**Computed volume per atom and band gap for crystals that contain magnesium**

This table brings together 20 crystals that contain magnesium and their volume per atom and band gap. The numbers come from SCAN calculations run in VASP. The mean atomic mass is included for reference and follows from the formula alone.

| crystal | volume per atom (Å³) | mean atomic mass (u) | band gap (eV) |
|---|---|---|---|
| Mg2AsI (R3m) | 31.702 | 62.61 | 1.21 |
| SrMg2AlIn (I4mm) | 26.500 | 55.61 | 0.00 |
| Mg2Sn (antifluorite) | 25.736 | 55.77 | 0.00 |
| MgHgS2 (I-42d) | 23.942 | 72.25 | 1.64 |
| PrMg2Cd (Heusler) | 23.865 | 75.48 | 0.00 |
| MgSc2Tl (Heusler) | 22.199 | 79.65 | 0.00 |
| Mg6InCd (P-6m2) | 21.422 | 46.63 | 0.00 |
| Mg2Pt (antifluorite) | 19.631 | 81.23 | 0.00 |
| BaMgC4 (Cmmm) | 19.488 | 34.95 | 2.16 |
| MgAl2 (cubic Laves) | 18.514 | 26.09 | 0.00 |
| Mg2CdAu (Heusler) | 18.047 | 89.50 | 0.00 |
| Mg3SiO (Pm-3m) | 14.449 | 23.40 | 0.00 |
| MgBe2P2 (P-3m1) | 14.155 | 20.86 | 1.03 |
| Mg2ScTaO6 (Pmm2) | 13.487 | 37.05 | 2.94 |
| MgZrTiO5 (Amm2) | 12.384 | 30.42 | 3.41 |
| MgZnO2 (P-4m2) | 11.741 | 30.42 | 2.46 |
| MgO (P6_3/mmc) | 10.853 | 20.15 | 4.10 |
| MgCr2O4 (spinel) | 10.377 | 27.47 | 2.26 |
| Mg4HfSiO8 (F-43m) | 10.322 | 30.84 | 5.18 |
| Mg4SiGeO8 (F-43m) | 9.615 | 23.28 | 4.71 |

Mg2Pt and BaMgC4 are almost twins in volume per atom (19.631 Å³ and 19.488 Å³) but not in band gap, where they reach 0.00 eV and 2.16 eV. A larger volume per atom mostly goes with a smaller band gap in this table, although the trend is not strict.

Not every crystal fits, though. MgHgS2 has a larger volume per atom than Mg2CdAu (23.942 Å³ against 18.047 Å³), yet a larger band gap (1.64 eV against 0.00 eV). The mean band gap is 3.13 eV among the 8 crystals that contain oxygen, compared with 0.50 eV among the rest.